Data set of mean nearest-neighbour distance and transverse speed of sound for crystals that contain aluminium

Each row of the table is one of 19 crystals that contain aluminium, and the columns give the mean nearest-neighbour distance and transverse speed of sound. All values come from calculations with PBEsol, run in VASP 6.6.1.

<table>
<tr><th>crystal</th><th>structure</th><th>mean nearest-neighbour distance (Å)</th><th>transverse speed of sound (km/s)</th></tr>
<tr><td>Al2InP2N</td><td>Imm2</td><td>2.0972</td><td>3.625</td></tr>
<tr><td>Al2CS</td><td>P-4m2</td><td>2.0669</td><td>4.978</td></tr>
<tr><td>Al3GaH12</td><td>R-3m</td><td>1.7254</td><td>4.587</td></tr>
<tr><td>Al2MoO6</td><td>P-31m</td><td>1.8998</td><td>5.853</td></tr>
<tr><td>Al3PN2</td><td>Cmc2_1</td><td>1.9816</td><td>5.153</td></tr>
<tr><td>AlInSbP</td><td>P-4m2</td><td>2.5412</td><td>2.556</td></tr>
<tr><td>Al6Sb2As3P</td><td>C2</td><td>2.4741</td><td>3.084</td></tr>
<tr><td>Al4CoRu3</td><td>Im-3m</td><td>2.5511</td><td>3.848</td></tr>
<tr><td>Hf3AlB8</td><td>P6/mmm</td><td>2.0071</td><td>4.730</td></tr>
<tr><td>Al2AsP</td><td>R-3m</td><td>2.5478</td><td>3.548</td></tr>
<tr><td>Al2SeS2</td><td>Imm2</td><td>2.3057</td><td>2.649</td></tr>
<tr><td>Al2In2SeS3</td><td>Pm</td><td>2.4387</td><td>2.247</td></tr>
<tr><td>AlIn2AsP2</td><td>Cm</td><td>2.4568</td><td>2.773</td></tr>
<tr><td>AlGa2InO6</td><td>R3</td><td>1.9323</td><td>3.883</td></tr>
<tr><td>AlGaCu2Te4</td><td>I-4</td><td>2.5708</td><td>2.138</td></tr>
<tr><td>Al2RhMo</td><td>P4/mmm</td><td>2.6354</td><td>3.639</td></tr>
<tr><td>AlInBi2</td><td>P-4m2</td><td>2.7995</td><td>1.605</td></tr>
<tr><td>Al3In2BN6</td><td>P1</td><td>1.8077</td><td>4.588</td></tr>
<tr><td>Al3InAs2N2</td><td>P-4m2</td><td>2.1627</td><td>3.238</td></tr>
</table>

Crystals with a larger mean nearest-neighbour distance mostly have a lower transverse speed of sound, though not in every case. Compare Al2RhMo with Al2In2SeS3. Although Al2RhMo has the larger mean nearest-neighbour distance (2.6354 Å, against 2.4387 Å for Al2In2SeS3), its transverse speed of sound of 3.639 km/s is higher than the 2.247 km/s of Al2In2SeS3. The transverse speed of sound ranges from 1.605 km/s for AlInBi2 to 5.853 km/s for Al2MoO6.